We calculated the density, mean nearest-neighbour distance and formation energy of 6 crystals that contain indium with PBE+SOC, running the calculations in SIESTA. The table gathers the results. The mean atomic mass in the table is not a result of the calculations. It follows directly from the chemical formula.

```
crystal     structure  mean atomic mass (u)  density (g/cm³)  mean nearest-neighbour distance (Å)  formation energy (eV/atom)
InN         NiAs type                  64.4            7.776                               2.3979                       0.327
InCu             R-3m                  89.2            7.952                               2.8236                       0.216
InN       zinc blende                  64.4            6.494                               2.2035                      -0.016
InN          wurtzite                  64.4            6.492                               2.2012                      -0.026
InAs      zinc blende                  94.9            5.271                               2.6876                      -0.250
In3BrCl2        P-6m2                  82.5            3.952                               3.2517                      -0.908
```

Sort the rows by mean atomic mass and the mean nearest-neighbour distance mostly climbs along with it, so a higher mean atomic mass usually means a larger mean nearest-neighbour distance. The trend breaks for InAs and In3BrCl2: InAs has a higher mean atomic mass (94.9 u, against 82.5 u for In3BrCl2), but the mean nearest-neighbour distance of InAs is smaller, at 2.6876 Å against 3.2517 Å.